**The volume per atom and elastic constant C11 of crystals of three elements**

The following table presents calculated values of the volume per atom and elastic constant C11 for 9 crystals of three elements. The calculations were performed in MACE with MACE-MPA-0.

| crystal | structure | volume per atom (Å³) | C11 (GPa) |
|---|---|---|---|
| Fe2Pd3Pt2 | I4/mmm | 14.6 | 264 |
| LiScO2 | P4_12_12 | 13.3 | 65 |
| TiSiO4 | F-43m | 20.9 | 127 |
| Ta4Co7Ge6 | Im-3m | 13.5 | 318 |
| InNiSb | half-Heusler | 20.9 | 129 |
| Pt6SiGe2 | P-6 | 15.5 | 220 |
| LiInSn | half-Heusler | 25.8 | 39 |
| AlCo2Rh | R-3m | 12.5 | 297 |
| ScInO3 | R32 | 12.6 | 270 |

The highest elastic constant C11 in the table belongs to Ta4Co7Ge6, at 318 GPa, while the lowest is that of LiInSn, at 39 GPa. The volume per atom and the elastic constant C11 tend to move in opposite directions: crystals with a larger volume per atom mostly show a lower elastic constant C11.

Pt6SiGe2 departs from this tendency: its volume per atom is larger than that of LiScO2 (15.5 Å³ against 13.3 Å³), yet its elastic constant C11 is higher (220 GPa against 65 GPa). The same irregularity appears for Ta4Co7Ge6 relative to ScInO3. Here Ta4Co7Ge6 has the larger volume per atom of the two, with 13.5 Å³ against 12.6 Å³, and yet its elastic constant C11 is higher, amounting to 318 GPa as against 270 GPa for ScInO3.